The table below lists the defect formation energy and maximum gap near the Fermi level I have calculated so far for 8 point defects in crystals that contain antimony, using PBE in GPAW.

```
crystal        crystal structure                                                                    defect  defect formation energy (eV)  max. gap near the Fermi level (eV)
Al4SbAsP2                  P-42m                                              Al vacancy, cell of 31 atoms                           3.4                               0.369
Sb4Te5Se                      Cm                                Sb vacancy (site 3 of 4), cell of 29 atoms                           1.7                               0.388
LiSbTe2                     R-3m      Li vacancy, −1% biaxial strain in the (0001) plane, cell of 27 atoms                           1.6                               0.809
InBi2SbTe3Se3                  –  In-on-Te antisite (next to 2 Bi, 2 In and 2 Sb), sheet, cell of 20 atoms                           1.5                               0.345
Sb2As2Te5Se                   Cm                                Te vacancy (site 3 of 5), cell of 29 atoms                           1.2                               0.225
Bi2Sb2Te2SeS3                  –                   S-on-Sb antisite (3-fold site), sheet, cell of 20 atoms                           1.2                               0.759
Bi3SbTe6                       –                  Sb-on-Bi antisite (site 1 of 3), sheet, cell of 20 atoms                           0.3                               0.752
Bi2Sb2Te3Se3                   –        Te-on-Se antisite (next to 1 Bi and 2 Sb), sheet, cell of 20 atoms                           0.1                               0.738
```

Of the crystals in the table, the Li vacancy in LiSbTe2 has the largest maximum gap near the Fermi level (0.809 eV) and the Te vacancy in Sb2As2Te5Se the smallest maximum gap near the Fermi level (0.225 eV). I looked for a trend between maximum gap near the Fermi level and defect formation energy but found none that is clear in these data. For the 4 entries that contain bismuth, I get a mean maximum gap near the Fermi level of 0.648 eV. The other crystals give a mean of 0.448 eV.

For the defects, which are neutral, I give energies for atoms exchanged with the pure elements.